Calculated elastic constant C44, Poisson's ratio, volume per atom and Young's modulus of crystals of the CsCl type

We calculated the elastic constant C44, Poisson's ratio, volume per atom and Young's modulus of 8 crystals of the CsCl type with vdW-DF-cx, using SIESTA 5.4.2, and the results are given below.

```
crystal  C44 (GPa)  Poisson's ratio  volume per atom (Å³)  Young's modulus (GPa)
VRu         107.02            0.369                13.278                    212
LuMg         51.39            0.282                25.010                     61
AlCo        147.93            0.244                11.481                    278
VMn         105.28            0.288                11.511                    355
MnCo        140.86            0.282                11.234                    281
FeRh        109.95            0.330                13.216                    208
VFe          88.81            0.375                11.541                    185
LuAu         57.94            0.331                21.048                    125
```

Where the elastic constant C44 was higher, the volume per atom was usually smaller. A counterexample was VRu compared with VFe. Its elastic constant C44 of 107.02 GPa exceeded the 88.81 GPa of VFe, but its volume per atom of 13.278 Å³ was larger than the 11.541 Å³ of VFe. For elastic constant C44, the extremes were AlCo at 147.93 GPa and LuMg at 51.39 GPa.